We calculate the substitution energy and density of states near the Fermi level of 15 silver-doped crystals with PBEsol, using the unnamed plane-wave code, and collect the results in the table below.

```
crystal   crystal structure                                                             defect  substitution energy (eV)  DOS within 0.4 eV of the Fermi level (states/eV per atom)
ThPd                   Pnma                                         Ag-doped, cell of 32 atoms                     1.413                                                      0.897
Ir3W               P6_3/mmc                                         Ag-doped, cell of 24 atoms                     2.196                                                      0.586
MgW                    Cmmm  Ag-doped, −1% biaxial strain in the (010) plane, cell of 36 atoms                    -0.064                                                      0.579
Sr2InPd2               C2/c                                         Ag-doped, cell of 30 atoms                     0.867                                                      0.469
Li7Mg                 P-6m2                                         Ag-doped, cell of 48 atoms                    -0.255                                                      0.448
Cu3Pt            Cu3Au type                                         Ag-doped, cell of 32 atoms                     0.631                                                      0.416
TaPd3                I4/mmm                                         Ag-doped, cell of 36 atoms                     1.117                                                      0.396
InPd              CsCl type                                         Ag-doped, cell of 32 atoms                     0.299                                                      0.337
LaIrSi3                I4mm                                         Ag-doped, cell of 25 atoms                     2.534                                                      0.335
CdSe              rock salt                                         Ag-doped, cell of 32 atoms                     1.172                                                      0.331
CuAuSn2                P3m1                                         Ag-doped, cell of 36 atoms                     0.200                                                      0.328
In3Pd2                P-3m1                                         Ag-doped, cell of 30 atoms                     1.128                                                      0.272
MoP2                 Cmc2_1                                         Ag-doped, cell of 36 atoms                     4.043                                                      0.228
AlCu                   C2/m                                         Ag-doped, cell of 30 atoms                     0.600                                                      0.196
AlPt                  P2_13                                         Ag-doped, cell of 32 atoms                     1.547                                                      0.126
```

The density of states near the Fermi level and the substitution energy show no clear relation in this table. The substitution energy separates Ag-doped Ir3W (2.196 eV) clearly from Ag-doped MgW (-0.064 eV), even though their values of density of states near the Fermi level are nearly equal at 0.586 states/eV per atom and 0.579 states/eV per atom. Each defect is neutral, and its energy refers to exchange of atoms with the pure elements.